**Elastic constant C11, elastic constant C33, density and mean nearest-neighbour distance of elemental crystals**

This table gives calculated elastic constant C11, elastic constant C33, density and mean nearest-neighbour distance for 15 elemental crystals. The calculations used PBEsol and were run in the unnamed code.

```
crystal  structure  C11 (GPa)  C33 (GPa)  density (g/cm³)  mean nearest-neighbour distance (Å)
Re             hcp      656.4        712            21.24                               2.7331
Hf          P6/mmm      209.4        254            13.86                               2.9137
Pd             hcp      279.7        301            12.09                               2.7191
Fe             hcp      604.9        675             9.45                               2.3785
Co             hcp      417.8        469             9.44                               2.4394
Gd             hcp       67.3         76             8.33                               3.5142
La        P6_3/mmc       55.2         63             6.81                               3.6163
Ge             R-3      131.0        106             5.88                               2.4808
Se          P3_121       35.9        103             5.44                               2.4373
Ge        P6_3/mmc      133.5        150             5.28                               2.4534
Y              hcp       77.3         84             4.71                               3.4840
C           I4/mmm      951.4       1219             3.36                               1.5161
S           P3_121        7.0        119             2.15                               2.0741
Mg          I4/mmm       31.0         49             1.79                               3.0858
Mg             hcp       64.6         70             1.79                               3.1465
```

On the whole, the elastic constant C33 and the elastic constant C11 rise together, though not in every case. S and Gd run the other way. The elastic constant C33 of S, at 119 GPa, is higher than the 76 GPa of Gd, yet the elastic constant C11 of S is lower, at 7.0 GPa against 67.3 GPa. By elastic constant C33, C comes out on top with 1219 GPa and Mg (I4/mmm) at the bottom with 49 GPa.